**Calculated values of effective electron mass and band gap for crystals of four elements**

For 9 crystals of four elements, the table gives the effective electron mass and band gap. The values come from calculations with LDA+U, carried out in VASP 6.6.1. The structures used here come from an earlier relaxation with PBE. The mean atomic mass in the table comes from the chemical formula, not from the calculations.

```
crystal             mean atomic mass (u)  electron mass (mₑ)  band gap (eV)
KCuTe2H2 (Pm)                      59.98                0.25            1.0
Na2MgMn3O8 (R-3m)                  25.94                0.99            1.2
V2AsPO8 (Amm2)                     27.98                2.59            1.5
KNaTe2H2 (Pm)                      53.22                0.27            1.9
KLiTe2H2 (Pm)                      50.54                0.45            2.1
Sr2TiSnO6 (Amm2)                   43.78                0.45            2.3
BaSrTi2O6 (Pm)                     41.67                0.77            2.4
SrTi2PbO6 (Imm2)                   48.65                0.84            2.6
Ca2ZrTiO6 (P4/mmm)                 31.52                0.58            2.7
```

The effective electron mass ranges from 0.25 mₑ for KCuTe2H2 to 2.59 mₑ for V2AsPO8. The effective electron mass and the mean atomic mass broadly run in opposite directions.

Compare SrTi2PbO6 with Ca2ZrTiO6. The effective electron mass is 0.84 mₑ for SrTi2PbO6 and 0.58 mₑ for Ca2ZrTiO6. The mean atomic mass, however, is 48.65 u for SrTi2PbO6 and 31.52 u for Ca2ZrTiO6, so it is higher for SrTi2PbO6. For the 3 crystals that contain hydrogen, the mean effective electron mass is 0.32 mₑ. It is 1.04 mₑ for all other crystals.